### A comparison of defect formation energy, outward shift of the neighbours and density of states near the Fermi level for point defects in crystals that contain titanium

The 13 point defects in crystals that contain titanium in the table below are compared by their defect formation energy, outward shift of the neighbours and density of states near the Fermi level, which were computed with VASP at the PBEsol level.

```
crystal,crystal structure,defect,defect formation energy (eV),mean outward shift of neighbours (Å),DOS within 0.4 eV of the Fermi level (states/eV per atom)
HfTi3Be4Si4,P2/m,"Si vacancy (site 2 of 2), cell of 23 atoms",3.10,-0.2,0.44
ZrHfTiN3,Imm2,"Ti-on-Zr antisite, cell of 30 atoms",0.11,-0.1,0.39
Ti2NiMo,Heusler,"Ni vacancy, cell of 31 atoms",2.97,0.0,0.69
Ti3TaSi4,Pmmm,"Si-on-Ta antisite, cell of 32 atoms",0.66,0.0,0.57
TiTaAlC,P-3m1,"Ta vacancy, cell of 31 atoms",4.12,0.0,0.38
Ti3Al8Mo,Imm2,"Ti-on-Al antisite (site 1 of 8), cell of 24 atoms",0.06,0.0,0.58
TiAlRu2,P4/mmm,"Al-on-Ti antisite, cell of 32 atoms",0.15,0.0,0.65
TiIrO4,Cmmm,"Ir-on-Ti antisite, cell of 24 atoms",6.44,0.0,0.37
Ti4C3N,Pm-3m,"Ti vacancy (next to 6 C), cell of 31 atoms",8.35,0.0,0.28
TiCrC2,R-3m,"Ti-on-Cr antisite, cell of 28 atoms",-1.67,0.0,0.51
Hf2Ti2CN3,R-3m,"N vacancy (next to 3 Hf and 3 Ti), cell of 31 atoms",3.18,0.0,0.30
TiIrSi2,P2_1/m,"Ti-on-Ir antisite, cell of 32 atoms",0.77,0.1,0.56
ZrTiN2,Pmmn,"N vacancy (next to 4 Ti and 2 Zr), cell of 31 atoms",3.13,0.1,0.39
```

The two ends of the range of defect formation energy are the Ti vacancy in Ti4C3N, with the highest defect formation energy of 8.35 eV, and the Ti-on-Cr antisite in TiCrC2, with the lowest defect formation energy of -1.67 eV. Crystals with a higher density of states near the Fermi level tend to have a lower defect formation energy, although this is a general tendency and not a strict rule. The Ni vacancy in Ti2NiMo does not follow this trend, however: its density of states near the Fermi level is higher than that of the Ti-on-Cr antisite in TiCrC2 (0.69 states/eV per atom against 0.51 states/eV per atom), yet its defect formation energy, 2.97 eV, is higher than the -1.67 eV of the Ti-on-Cr antisite in TiCrC2. This is not the only exception, as the values for the Ti-on-Ir antisite in TiIrSi2 and the Ti-on-Zr antisite in ZrHfTiN3 show too: at 0.56 states/eV per atom, the density of states near the Fermi level of the Ti-on-Ir antisite in TiIrSi2 is higher than the 0.39 states/eV per atom of the Ti-on-Zr antisite in ZrHfTiN3, but the defect formation energy of the Ti-on-Ir antisite in TiIrSi2, 0.77 eV, is higher than the 0.11 eV of the Ti-on-Zr antisite in ZrHfTiN3.

The defects are taken to be neutral, and their energies are given for atoms exchanged with the pure elements.